**Results for crystals that contain gallium: minimum optical phonon frequency, bulk modulus and formation energy**

In the table that follows, 6 crystals that contain gallium are listed together with their minimum optical phonon frequency, bulk modulus and formation energy. These values were not measured but calculated, with PET-MAD-S 1.6 in UPET.

```
crystal,min. optical phonon at Γ (cm⁻¹),bulk modulus (GPa),formation energy (eV/atom)
GaAl3N4 (Pm),180,193.9,-1.405
GaB3P2N2 (Amm2),168,169.9,-0.111
Rb4NbGaF12 (P-3m1),46,20.4,-3.216
Al3GaIn2Sb6 (Cm),38,47.9,-0.230
Al5GaN6 (Amm2),23,204.9,-1.348
GaInSe2 (P4/mmm),-39,54.1,-0.452
```

Between the formation energy and the minimum optical phonon frequency, no clear relation could be made out for these crystals. Of all the crystals listed, GaB3P2N2 had the highest formation energy and Rb4NbGaF12 the lowest. Negative values in the phonon table were read as imaginary frequencies. Where one appeared, the structure was taken to be unstable in the form considered.